### Results for mean nearest-neighbour distance and surface energy of films with (100) faces that contain nitrogen

For 8 films with (100) faces that contain nitrogen, the mean nearest-neighbour distance and surface energy were calculated with MACE-MPA-0 using MACE, and the values are given below.

```
crystal,crystal structure,film,mean nearest-neighbour distance (Å),surface energy (J/m²)
ZrHfNbN3(100),P2_1/m,16.7 Å,2.171,2.2
Ga3As2N(100),Imm2,5.6 Å,2.108,0.5
NbVN2(100),Imm2,8.5 Å,2.064,1.9
Al3AsN2(100),Imm2,9.9 Å,1.968,1.1
YSc4N5(100),C2/m,4.6 Å,2.043,2.6
TaNbN2(100),Imm2,5.8 Å,2.104,2.5
SiGeN2O(100),P2_1,4.8 Å,1.665,1.5
ZrTiN(100),Pmn2_1,6.3 Å,2.055,2.1
```

The lowest surface energy was calculated for Ga3As2N(100) and the highest for YSc4N5(100), with values of 0.5 J/m² and 2.6 J/m² respectively. The values show no evident connection between the mean nearest-neighbour distance and the surface energy.

A mean surface energy of 2.2 J/m² is found for the 3 crystals that contain niobium, compared with 1.6 J/m² for the rest. For Ga3As2N(100) and TaNbN2(100), the mean nearest-neighbour distances of 2.108 Å and 2.104 Å are close, whereas the surface energies, 0.5 J/m² and 2.5 J/m², are not.